**Calculated minimum direct gaps of crystals of three elements**

We calculate the minimum direct gaps of 14 crystals of three elements with PBEsol+D3(BJ), using GPAW, and collect the values in the table below. Before these calculations, the crystal structures are relaxed with PBE. Unlike the other values, the mean atomic mass follows from the formula and requires no calculation.

\begin{tabular}{lrrr}
\hline
crystal & structure & minimum direct gap (eV) & mean atomic mass (u) \\
\hline
ZnHgS2 & P3m1 & 0.313 & 82.52 \\
Al2SbAs & R3m & 0.324 & 62.66 \\
Cd4Te3S & P-4m2 & 0.399 & 108.06 \\
Ga4P3F3 & C2 & 0.722 & 42.88 \\
Ga2InP3 & P6\_3mc & 0.763 & 57.86 \\
AlCuSe2 & I-42d & 0.768 & 62.12 \\
CdZnS2 & R3m & 1.121 & 60.48 \\
MgSiP2 & Pna2\_1 & 1.944 & 28.58 \\
Mg3ZnO4 & Pm-3m & 3.117 & 25.29 \\
Si2GeN4 & Cc & 3.259 & 26.40 \\
MgI2O6 & P2\_1 & 3.394 & 41.57 \\
MgSiN2 & Pna2\_1 & 4.323 & 20.10 \\
RbClO3 & R3m & 5.422 & 33.78 \\
SrMgF4 & Cmc2\_1 & 6.542 & 31.32 \\
\hline
\end{tabular}

The minimum direct gap is largest for SrMgF4, at 6.542 eV, and smallest for ZnHgS2, at 0.313 eV. The table shows a general tendency for the minimum direct gap to decrease as the mean atomic mass increases, although not in every case. Compared with Mg3ZnO4, RbClO3 has a higher mean atomic mass, 33.78 u against 25.29 u, but a minimum direct gap that is larger, 5.422 eV against 3.117 eV. Another exception appears with MgI2O6 and MgSiP2. The mean atomic mass of MgI2O6 is higher, 41.57 u compared with 28.58 u for MgSiP2, but its minimum direct gap (3.394 eV) is larger than that of MgSiP2 (1.944 eV). The 5 crystals that contain magnesium have a mean minimum direct gap of 3.864 eV, the others a mean of 1.455 eV.